### Computed elastic constant C44 and density of states near the Fermi level for crystals of the Cu3Au type that contain palladium

In this table, 6 crystals of the Cu3Au type that contain palladium appear with their elastic constant C44 and density of states near the Fermi level. None of the numbers were measured. All were calculated with PBE in CP2K.

```
crystal  C44 (GPa)  DOS within 0.2 eV of the Fermi level (states/eV per atom)
LaPd3         50.0                                                       0.25
Au3Pd         37.4                                                       0.34
Cu3Pd         70.6                                                       0.39
LuPd3         77.3                                                       0.56
HgPd3         53.8                                                       1.05
Pd3Ir        112.4                                                       1.46
```

Across the table, a higher density of states near the Fermi level is mostly found in crystals whose elastic constant C44 is higher. Not every pair follows this. LaPd3 has a higher elastic constant C44 than Au3Pd, 50.0 GPa against 37.4 GPa, yet its density of states near the Fermi level is lower: 0.25 states/eV per atom against 0.34 states/eV per atom. At the top end of the elastic constant C44 range stands Pd3Ir with 112.4 GPa. The bottom end is Au3Pd with 37.4 GPa.